### Calculated ionisation energy and minimum direct gap for films with (001) faces

The table lists the ionisation energy and minimum direct gap of 20 films with (001) faces, calculated with PBE0@PBE in GPAW 26.7.0. These calculations start from structures relaxed with PBE.

\begin{tabular}{lrrrr}
\hline
crystal & crystal structure & film & ionisation energy (eV) & minimum direct gap (eV) \\
\hline
MgF2(001) & rutile & 9.3 Å & 10.28 & 9.0 \\
SiO2(001) & P4\_12\_12 & 8.8 Å & 9.92 & 6.3 \\
SiGeO4(001) & P2\_1 & 21.4 Å & 9.91 & 5.2 \\
KIO4(001) & I4\_1/a & 9.7 Å & 9.54 & 5.4 \\
GeO2(001) & Pbcn & 7.3 Å & 9.10 & 4.5 \\
ZnP2O6(001) & C2/c & 9.5 Å & 9.05 & 5.2 \\
YNbO4(001) & P2/c & 10.6 Å & 8.80 & 6.3 \\
TaAlO4(001) & C2/m & 12.4 Å & 8.53 & 6.6 \\
HfSnO4(001) & P2\_1/c & 8.1 Å & 8.26 & 4.6 \\
NbInO4(001) & P2/c & 7.8 Å & 8.20 & 5.0 \\
Ge3SO5(001) & – & 11 Å, S at the surface & 8.19 & 3.6 \\
Li2CO3(001) & C2/c & 5.8 Å & 7.83 & 7.5 \\
SrI2(001) & Pnma & 4.3 Å & 7.50 & 5.2 \\
TaNO(001) & P2\_1/c & 5.2 Å & 7.49 & 3.8 \\
AgCl(001) & rock salt & 14.0 Å & 7.10 & 4.6 \\
SnS2(001) & Fd-3m & 7.9 Å & 7.03 & 2.6 \\
TlBr(001) & rock salt & 10.2 Å & 6.52 & 4.2 \\
NaLuO2(001) & I4\_1/amd & 10.1 Å & 6.14 & 5.2 \\
PbSe(001) & rock salt & 9.3 Å & 5.18 & 1.9 \\
KNaTe(001) & Pnma & 9.4 Å & 4.41 & 3.2 \\
\hline
\end{tabular}

- Crystals with a higher ionisation energy mostly have a larger minimum direct gap as well.
- GeO2(001) and Li2CO3(001) go against this tendency. GeO2(001) has the higher ionisation energy (9.10 eV against 7.83 eV), yet its minimum direct gap is smaller: 4.5 eV against 7.5 eV.
- Averaged over the 13 crystals that contain oxygen, the ionisation energy is 8.54 eV. For the rest it is 6.86 eV.
- MgF2(001) has the highest ionisation energy in the table, 10.28 eV, and KNaTe(001) has the lowest ionisation energy, 4.41 eV.